Calculated electron affinity and band gap of films with (10-10) faces that contain nitrogen

What follows are 17 films with (10-10) faces that contain nitrogen with their electron affinity and band gap. Every value comes from our own HSE06@PBE calculations in GPAW. The crystal structures were relaxed beforehand with PBEsol, not with the method used for these values.

```
crystal,crystal structure,film,electron affinity (eV),band gap (eV)
Ca2HN(10-10),P-3m1,12.0 Å,1.286,1.466
Li3N(10-10),P6/mmm,15.6 Å,1.738,1.873
BN(10-10),wurtzite,13.2 Å,1.995,5.308
Al5GaN6(10-10),P31m,9.4 Å,2.656,4.111
AlN(10-10),–,"8 Å, Al at the surface",2.729,3.834
AlGa4N5(10-10),–,"14 Å, Al at the surface",3.301,3.017
GaN(10-10),wurtzite,5.5 Å,3.518,3.099
AlGa5N6(10-10),P31m,4.8 Å,3.770,2.658
Al3GaIn2N6(10-10),–,"9 Å, In at the surface",3.789,2.094
Ga4InN5(10-10),–,"14 Å, In at the surface",3.983,1.580
Ga5InN6(10-10),P31m,9.7 Å,4.144,2.640
Ga2InN3(10-10),–,"8 Å, In at the surface",4.272,1.281
AlIn5N6(10-10),P31m,15.6 Å,4.688,1.354
Ga3As2N(10-10),–,"10 Å, N at the surface",4.695,0.484
AlIn3N4(10-10),–,"12 Å, Al at the surface",4.778,1.127
InN(10-10),–,"12 Å, In at the surface",5.125,0.701
GaIn3N4(10-10),–,"12 Å, Ga at the surface",5.229,0.885
```

- Of all the entries, GaIn3N4(10-10) has the largest electron affinity, at 5.229 eV, and Ca2HN(10-10) has the smallest, at 1.286 eV.
- There is a rough trend in the table: a larger electron affinity mostly comes with a smaller band gap.
- For GaN(10-10) and Ca2HN(10-10) the rule breaks down. The electron affinity is 3.518 eV for GaN(10-10) and 1.286 eV for Ca2HN(10-10), while the band gap is 3.099 eV for GaN(10-10) and 1.466 eV for Ca2HN(10-10), so the band gap of GaN(10-10) is larger.
- The 8 crystals that contain indium have a mean electron affinity of 4.501 eV. The others average 2.854 eV.